Maximum atomic spin moment and density for a set of crystals of three elements

The table below lists the maximum atomic spin moment and density of 9 crystals of three elements, calculated with PBEsol in VASP 6.6.1.

```
crystal,structure,max. spin moment of an atom (μB),density (g/cm³)
NdMn2Si2,I4/mmm,2.85,6.57
TlCo2S2,I4/mmm,0.71,7.56
MnInCo,half-Heusler,3.43,7.28
CrCuTe2,P-3m1,3.07,7.51
Fe2CoNi,Imm2,2.14,8.95
Ni2AgRh,P3m1,0.79,10.53
Li2CeP2,P4/nmm,0.81,4.35
Co2AgRh,P3m1,1.77,10.58
Cu2SiO4,I4_1/amd,0.58,4.90
```

The density does not follow the maximum atomic spin moment in any clear way here. With 10.58 g/cm³, the density of Co2AgRh is the highest in this table. The density of Li2CeP2, 4.35 g/cm³, is the lowest.